Shear modulus, maximum zone-centre phonon frequency without LO shift and transverse speed of sound of crystals of space group Pmmm that contain silicon

For 12 crystals of space group Pmmm that contain silicon I calculated the shear modulus, maximum zone-centre phonon frequency without LO shift and transverse speed of sound with PET-OMat-S, running the calculations in UPET. The table lists the results.

| crystal | shear modulus (GPa) | max. phonon at Γ, no LO shift (cm⁻¹) | transverse speed of sound (km/s) |
|---|---|---|---|
| HfSi2GeO8 | 124.8 | 916.5 | 4.50 |
| TiNbSi2 | 63.8 | 387.6 | 3.46 |
| Ti8Si7Ge | 53.2 | 380.4 | 3.42 |
| ZrNbSi2 | 54.1 | 388.7 | 3.04 |
| HfTi2V2Si3 | 54.4 | 382.7 | 2.91 |
| ZrTa3Si4 | 67.5 | 410.3 | 2.68 |
| ZrTiSi2 | 34.1 | 372.3 | 2.63 |
| Ta2SiGe | 73.0 | 334.4 | 2.50 |
| Ta3VSi4 | 58.3 | 401.4 | 2.47 |
| ZrTiSiGe | 28.9 | 360.8 | 2.24 |
| ZrNbNi2Si4 | 29.7 | 319.9 | 2.23 |
| W2SiGe | 57.8 | 318.3 | 2.13 |

In this table HfSi2GeO8 reaches the highest transverse speed of sound, 4.50 km/s, while W2SiGe has the lowest transverse speed of sound, 2.13 km/s. On the whole, a higher transverse speed of sound goes with a higher maximum zone-centre phonon frequency without LO shift in this table. Ti8Si7Ge has a higher transverse speed of sound than Ta3VSi4 (3.42 km/s against 2.47 km/s), yet its maximum zone-centre phonon frequency without LO shift is lower (380.4 cm⁻¹ against 401.4 cm⁻¹).